I have now computed volume per atom and density for 14 crystals of two elements with SevenNet-l3i5, running SevenNet, and the results are collected in the following table. Unlike the other columns, the mean atomic mass needs no calculation beyond the formula.

\begin{tabular}{lrrrr}
\hline
crystal & structure & volume per atom (Å³) & mean atomic mass (u) & density (g/cm³) \\
\hline
NiPt & CsCl type & 13.361 & 127 & 15.8 \\
TaN & NiAs type & 10.929 & 97 & 14.8 \\
ZnPt & P4/mmm & 14.669 & 130 & 14.7 \\
HfZn2 & cubic Laves & 16.594 & 103 & 10.3 \\
Ti2Sn & P6\_3/mmc & 18.380 & 71 & 6.5 \\
ZnSe & NiAs type & 19.389 & 72 & 6.2 \\
MgCu2 & P6/mmm & 14.400 & 50 & 5.8 \\
Ge3Sn & Cm & 26.666 & 84 & 5.2 \\
BeTe & zinc blende & 22.756 & 68 & 5.0 \\
Y6O & P-31m & 26.916 & 78 & 4.8 \\
ZnS & NiAs type & 16.799 & 49 & 4.8 \\
ZnS & wurtzite & 20.270 & 49 & 4.0 \\
SiGe & Pmma & 21.908 & 50 & 3.8 \\
KO3 & I4/mcm & 17.590 & 22 & 2.1 \\
\hline
\end{tabular}

- I see a general tendency for a higher mean atomic mass to go with a higher density.
- I note an exception in Y6O compared with MgCu2: its mean atomic mass is higher (78 u versus 50 u), while its density is lower (4.8 g/cm³ versus 5.8 g/cm³).
- The volume per atom explains why Y6O is less dense than MgCu2 even with heavier atoms. For Y6O it is 26.916 Å³, for MgCu2 only 14.400 Å³. Density is the mean atomic mass divided by this volume, so the larger volume of Y6O decides the comparison.
- NiPt comes out with the highest density in the table, 15.8 g/cm³, while the lowest density, 2.1 g/cm³, belongs to KO3.